### Band gap and volume per atom across a set of crystals of space group Fm-3m

Using GPAW 26.7.0 at the PBEsol level, we computed the band gap and volume per atom of 7 crystals of space group Fm-3m. The table collects these results. The mean atomic mass in the table is not a result of the calculations. It follows from the formula alone.

| crystal | band gap (eV) | mean atomic mass (u) | volume per atom (Å³) |
|---|---|---|---|
| AsF3 | 2.367 | 33.0 | 9.6 |
| Rb2GaAuF6 | 0.529 | 55.2 | 16.6 |
| Cd3Ge | 0.000 | 102.5 | 20.7 |
| In3Ge | 0.000 | 104.3 | 23.6 |
| CsRb3 | 0.000 | 97.3 | 89.9 |
| Cs2NiF6 | 1.695 | 48.7 | 19.2 |
| Cs2AuAsBr6 | 0.000 | 101.7 | 31.5 |

In most cases, the crystal with the larger volume per atom has the smaller band gap. The tendency does not hold for Cs2NiF6 and Rb2GaAuF6. The volume per atom of Cs2NiF6 is larger, 19.2 Å³ against 16.6 Å³, but its band gap, 1.695 eV, is larger than that of Rb2GaAuF6, 0.529 eV. Split the table into the 3 crystals that contain caesium and the rest. The mean volume per atom is 46.9 Å³ in the first group and 17.6 Å³ in the second.

Band gaps from PBEsol tend to come out smaller than measured values.